Crystals that contain chlorine, calculated Poisson's ratio and linear thermal expansion coefficient at 300 K

This table holds calculated values of the Poisson's ratio and linear thermal expansion coefficient at 300 K for 16 crystals that contain chlorine. All calculations used PET-OMAD-S and were run in UPET 0.3.1.

```
crystal     structure  Poisson's ratio  linear thermal expansion at 300 K (×10⁻⁶/K)
InCl             Cmcm           0.3369                                        43.37
K2BrCl         P4/mmm           0.2699                                        42.16
Cs2AgSbCl6      Fm-3m           0.3448                                        27.86
AlCl3            R-3c           0.1784                                        18.50
CsK3Cl4         Pm-3m           0.2890                                        37.81
BeCl2          P3_121           0.2290                                        22.97
K4Br3Cl         Pm-3m           0.2762                                        42.38
SrHCl          P4/nmm           0.2552                                        21.55
KCl         rock salt           0.2683                                        40.18
Sr4H4Br3Cl       I4mm           0.2575                                        25.65
BaCl2        fluorite           0.3739                                        30.95
NaAg3Cl4        Pm-3m           0.3956                                        23.47
LiCl        rock salt           0.2207                                        46.16
Cu4I3Cl         P-43m           0.3542                                        17.72
Ba3SrCl8        Pm-3m           0.3578                                        22.91
SrClF          P4/nmm           0.2889                                        20.05
```

The highest Poisson's ratio belongs to NaAg3Cl4, at 0.3956. The lowest belongs to AlCl3, at 0.1784. In this table, the Poisson's ratio and the linear thermal expansion coefficient at 300 K show no clear relation. Although the Poisson's ratio of CsK3Cl4 (0.2890) is close to that of SrClF (0.2889), their linear thermal expansion coefficient at 300 K differs clearly, 37.81 ×10⁻⁶/K for CsK3Cl4 and 20.05 ×10⁻⁶/K for SrClF.